**Calculated minimum direct gap and ionisation energy for films with (110) faces**

The following table holds calculated values of the minimum direct gap and ionisation energy for 7 films with (110) faces. The calculations were done with PBE+D3(BJ) in GPAW 26.7.0. Before these calculations, the structures were relaxed with PBE.

| crystal | crystal structure | film | minimum direct gap (eV) | ionisation energy (eV) |
|---|---|---|---|---|
| LiCuH2(110) | I-42d | 9.0 Å | 1.989 | 4.21 |
| BaS(110) | rock salt | 11.4 Å | 1.608 | 3.72 |
| LiZnP(110) | half-Heusler | 18.3 Å | 1.360 | 4.12 |
| InP(110) | zinc blende | 8.4 Å | 1.215 | 5.24 |
| InSb(110) | – | 9 Å, Sb at the surface | 0.784 | 4.42 |
| HgSe(110) | zinc blende | 6.6 Å | 0.707 | 5.36 |
| SnO2(110) | rutile | 10.2 Å | 0.649 | 7.11 |

- The largest minimum direct gap in the table is found for LiCuH2(110) (1.989 eV), and the smallest for SnO2(110) (0.649 eV).
- The minimum direct gap and the ionisation energy broadly run in opposite directions: the crystals with a larger minimum direct gap mostly have a lower ionisation energy.
- An exception is seen with LiCuH2(110) and BaS(110): LiCuH2(110) has the larger minimum direct gap (1.989 eV against 1.608 eV), yet its ionisation energy (4.21 eV) is higher than that of BaS(110) (3.72 eV).